# Table of effective electron mass and mean nearest-neighbour distance for crystals of two elements

The table holds calculated effective electron mass and mean nearest-neighbour distance. It covers 8 crystals of two elements. The calculations used r2SCAN+D3(BJ) in the unnamed plane-wave code.

```
crystal        electron mass (mₑ)  mean nearest-neighbour distance (Å)
NbBr5 (I4/m)                 1.04                                2.502
SiS2 (Ibam)                  0.87                                2.131
Te2C (rutile)                0.59                                1.904
PbF4 (C2/c)                  0.48                                2.131
Ga2S5 (C2/m)                 0.35                                2.269
Al2Se5 (C2/m)                0.29                                2.411
In2O3 (R-3c)                 0.19                                2.124
Sb2Te3 (R-3m)                0.11                                3.030
```

NbBr5 has the largest effective electron mass in the table, 1.04 mₑ. Sb2Te3 has the smallest effective electron mass, 0.11 mₑ. There is no clear link between the mean nearest-neighbour distance and the effective electron mass in these data. A close mean nearest-neighbour distance does not imply a close effective electron mass. For SiS2 the values are 2.131 Å and 0.87 mₑ. For In2O3 they are 2.124 Å and 0.19 mₑ.